Current results on mean nearest-neighbour distance, elastic constant C12 and longitudinal speed of sound for crystals of space group R-3m

I have now computed mean nearest-neighbour distance, elastic constant C12 and longitudinal speed of sound for 14 crystals of space group R-3m with PET-OMAD-S, running UPET 0.3.1, and the results are collected in the following table. Unlike the other columns, the mean atomic mass needs no calculation beyond the formula.

<table>
<tr><th>crystal</th><th>mean nearest-neighbour distance (Å)</th><th>mean atomic mass (u)</th><th>C12 (GPa)</th><th>longitudinal speed of sound (km/s)</th></tr>
<tr><td>K4CdAs2</td><td>2.9768</td><td>59.8</td><td>8.45</td><td>3.0</td></tr>
<tr><td>TlBiTe2</td><td>3.1837</td><td>167.1</td><td>18.87</td><td>2.6</td></tr>
<tr><td>Li4AgCl5</td><td>2.5593</td><td>31.3</td><td>21.51</td><td>4.4</td></tr>
<tr><td>TlBiSe2</td><td>3.0078</td><td>142.8</td><td>23.19</td><td>2.8</td></tr>
<tr><td>Bi</td><td>3.0783</td><td>209.0</td><td>24.42</td><td>2.3</td></tr>
<tr><td>LuTlSe2</td><td>2.9127</td><td>134.3</td><td>26.05</td><td>2.8</td></tr>
<tr><td>P</td><td>2.3031</td><td>31.0</td><td>38.19</td><td>7.1</td></tr>
<tr><td>In2TeS</td><td>2.8919</td><td>97.3</td><td>43.17</td><td>3.4</td></tr>
<tr><td>SiGe</td><td>2.3720</td><td>50.4</td><td>47.32</td><td>5.9</td></tr>
<tr><td>CuSbS2</td><td>2.5677</td><td>62.4</td><td>72.24</td><td>4.5</td></tr>
<tr><td>YSc6N7</td><td>2.2548</td><td>32.6</td><td>92.97</td><td>9.3</td></tr>
<tr><td>HfVN2</td><td>2.1363</td><td>64.4</td><td>163.31</td><td>6.5</td></tr>
<tr><td>Nb2V2WC5</td><td>2.1355</td><td>53.2</td><td>182.81</td><td>7.5</td></tr>
<tr><td>Cu3AgRu4</td><td>2.6250</td><td>87.8</td><td>228.53</td><td>5.5</td></tr>
</table>

The longitudinal speed of sound ranges from 2.3 km/s for Bi to 9.3 km/s for YSc6N7. On the whole, a lower longitudinal speed of sound is mostly found in the crystals whose mean nearest-neighbour distance is larger. The trend fails for Cu3AgRu4 and Li4AgCl5. Cu3AgRu4 leads in mean nearest-neighbour distance, 2.6250 Å to 2.5593 Å, and yet its longitudinal speed of sound of 5.5 km/s is higher than the 4.4 km/s of Li4AgCl5. The mean longitudinal speed of sound differs between the two groups, at 2.6 km/s for the 3 crystals that contain bismuth and 5.4 km/s for all others.